The work function and density of states near the Fermi level of films that contain nickel

Each of the 14 films that contain nickel in this table comes with its work function and density of states near the Fermi level, as calculated with PBEsol in VASP. These calculations start from structures that had already been relaxed with another method, PBE.

\begin{tabular}{lrrrr}
\hline
crystal & crystal structure & film & work function (eV) & DOS within 0.2 eV of the Fermi level (states/eV per atom) \\
\hline
MnAl2Ni(110) & P4/mmm & 9.9 Å & 4.720 & 0.6 \\
NiBi2(001) & C2/m & 21.8 Å & 4.086 & 0.5 \\
Ti2Al5Ni7(110) & – & 14 Å, Ti at the surface & 4.194 & 0.6 \\
TiNiCu(110) & I4mm & 4.4 Å & 4.411 & 0.9 \\
NiRu2Si6(100) & Immm & 7.7 Å & 4.932 & 0.4 \\
Ni2SiGe(010) & Pmc2\_1 & 5.7 Å & 4.493 & 0.6 \\
ZrNiGe2(100) & Pmn2\_1 & 7.9 Å & 4.156 & 0.5 \\
Ni2Cu2Ag2SnSb(110) & – & 9 Å, Sb at the surface & 4.396 & 0.4 \\
Ni2Si(110) & antifluorite & 5.6 Å & 4.792 & 0.4 \\
NiSi(100) & Pnma & 7.8 Å & 4.904 & 0.6 \\
Fe3Ni2(0001) & R-3m & 8.2 Å & 3.878 & 1.4 \\
LiNiO2(001) & I4\_1/amd & 6.3 Å & 5.078 & 0.6 \\
CoNiMo2(110) & Pmmm & 8.6 Å & 5.015 & 1.0 \\
Al2NiPt(100) & Pmn2\_1 & 8.3 Å & 4.825 & 0.5 \\
\hline
\end{tabular}

No crystal in the table exceeds the work function of LiNiO2(001), at 5.078 eV, and none falls below that of Fe3Ni2(0001), at 3.878 eV. Sorting the crystals by work function does not bring any clear order to their densities of states near the Fermi level. Although the work function of TiNiCu(110) (4.411 eV) is close to that of Ni2Cu2Ag2SnSb(110) (4.396 eV), the two differ clearly in density of states near the Fermi level: 0.9 states/eV per atom for TiNiCu(110), 0.4 states/eV per atom for Ni2Cu2Ag2SnSb(110).